For 11 crystals that contain iron, the net spin moment per atom, band gap on the k-point mesh, volume per atom and formation energy were calculated with VASP at the PBE+U level and are given in the table. Zero stands for any gap under 0.1 eV.

| crystal | net moment per atom (μB) | gap on the k-point mesh (eV) | volume per atom (Å³) | formation energy (eV/atom) |
|---|---|---|---|---|
| BaBe2FeO4 (P-62c) | 0.50 | 3.1 | 12.5 | −2.653 |
| Fe3BiF12 (Im-3m) | 0.31 | 2.6 | 17.0 | −2.647 |
| LuZn4FeO7 (P6_3/mmc) | 0.39 | 0.9 | 12.5 | −2.189 |
| Li3CrFe2O6 (C2/m) | 0.00 | 2.3 | 9.3 | −2.112 |
| Sr4Fe9O17 (C2) | 0.20 | 0.2 | 13.0 | −2.087 |
| Na3Fe2SbO6 (C2/m) | 0.00 | 1.7 | 11.9 | −1.879 |
| Rb6MnFeO5 (Cm) | 0.08 | 0.7 | 24.1 | −1.458 |
| MnFe3Cu4O8 (R-3m) | 0.06 | 0.0 | 11.9 | −1.370 |
| Fe3Ag2TeO8 (P-1) | 0.29 | 0.3 | 13.1 | −1.295 |
| FeAuO3 (Cm) | 0.01 | 0.0 | 13.5 | −0.893 |
| GdFe4P12 (Im-3) | 0.39 | 0.0 | 13.9 | −0.614 |

A higher formation energy usually goes together with a smaller band gap on the k-point mesh in this table. One exception is Rb6MnFeO5. Its formation energy is higher than that of Sr4Fe9O17 (−1.458 eV/atom against −2.087 eV/atom), but its band gap on the k-point mesh, 0.7 eV, is larger than that of Sr4Fe9O17, 0.2 eV. Li3CrFe2O6 and Sr4Fe9O17 have nearly the same formation energy (−2.112 eV/atom and −2.087 eV/atom) but clearly different band gaps on the k-point mesh (2.3 eV and 0.2 eV).